We ran revTPSS in VASP 6.6.1 on 13 crystals of two elements. What came out is the volume per atom, density and maximum atomic spin moment you see in the table.

| crystal | volume per atom (Å³) | density (g/cm³) | max. spin moment of an atom (μB) |
|---|---|---|---|
| FePd (CsCl type) | 13.6 | 9.894 | 3.08 |
| Mn2Sn (P6_3/mmc) | 15.4 | 8.232 | 3.10 |
| NiPd (P4/mmm) | 12.6 | 10.846 | 0.82 |
| MnSb (NiAs type) | 19.4 | 7.561 | 3.25 |
| TiCo (CsCl type) | 12.9 | 6.891 | 1.01 |
| MnPt3 (Cu3Au type) | 14.6 | 18.243 | 3.74 |
| MnNi3 (Cu3Au type) | 10.8 | 8.861 | 3.20 |
| Fe3Si (Cu3Au type) | 11.0 | 7.362 | 2.11 |
| NdO (rock salt) | 15.5 | 8.601 | 3.13 |
| MnBi (NiAs type) | 22.2 | 9.879 | 3.50 |
| CoPd (R-3m) | 12.8 | 10.685 | 1.91 |
| FeB (I4_1/amd) | 7.8 | 7.075 | 1.42 |
| MnAu3 (Cu3Au type) | 16.6 | 16.146 | 4.11 |

Put the volume per atom next to the maximum atomic spin moment. Mostly, when one goes up, so does the other. But look at TiCo and MnNi3. TiCo has the larger volume per atom, 12.9 Å³ against 10.8 Å³. Yet its maximum atomic spin moment is smaller: 1.01 μB against 3.20 μB.

The maximum atomic spin moment runs from 0.82 μB for NiPd up to 4.11 μB for MnAu3. Now group them. Crystals that contain manganese: 6 of them, mean maximum atomic spin moment 3.48 μB. All the others: mean maximum atomic spin moment 1.93 μB.